Here are the electron affinity, ionisation energy and minimum direct gap for 11 films that contain silicon. All values were calculated with PW91, using SIESTA. These values were computed on structures that had already been relaxed with PBEsol.

```
crystal         crystal structure             film  electron affinity (eV)  ionisation energy (eV)  minimum direct gap (eV)
Si3GeSn2(100)               I-4m2  8.3 Å, H-capped                    3.54                    4.49                      1.0
Si2N2O(010)                Cmc2_1            8.3 Å                    3.53                    6.57                      3.1
TiSiC2(11-20)              P6_3mc            8.1 Å                    3.43                    4.03                      0.6
SiGeO4(010)                P2_1/c            8.7 Å                    5.55                    8.37                      2.8
SiO2(0001)                 P3_221            5.5 Å                    4.77                    8.35                      3.7
HfNiSi(110)          half-Heusler            4.0 Å                    3.33                    3.59                      0.3
TiSiN2O(010)                   Cc            8.7 Å                    3.26                    4.98                      1.7
SiGe(100)                   I-4m2  5.9 Å, H-capped                    3.22                    4.69                      1.5
LaTaSi2O8(100)              I-4m2            3.4 Å                    4.90                    6.56                      1.7
Si3C(100)                  Pmn2_1           10.0 Å                    4.29                    4.78                      0.8
Sc2TiSiO7(010)                 Cm            8.7 Å                    2.31                    6.19                      3.9
```

There is a general tendency for the ionisation energy and the minimum direct gap to rise together, though not in every case. Compare SiGeO4(010) and Sc2TiSiO7(010): the ionisation energy is higher for SiGeO4(010) (8.37 eV, against 6.19 eV), but the minimum direct gap is smaller (2.8 eV, against 3.9 eV). Of all the crystals here, Sc2TiSiO7(010) has the largest minimum direct gap (3.9 eV), while HfNiSi(110) has the smallest (0.3 eV). For the 6 crystals that contain oxygen, the average minimum direct gap is 2.8 eV. For all the others it is 0.8 eV.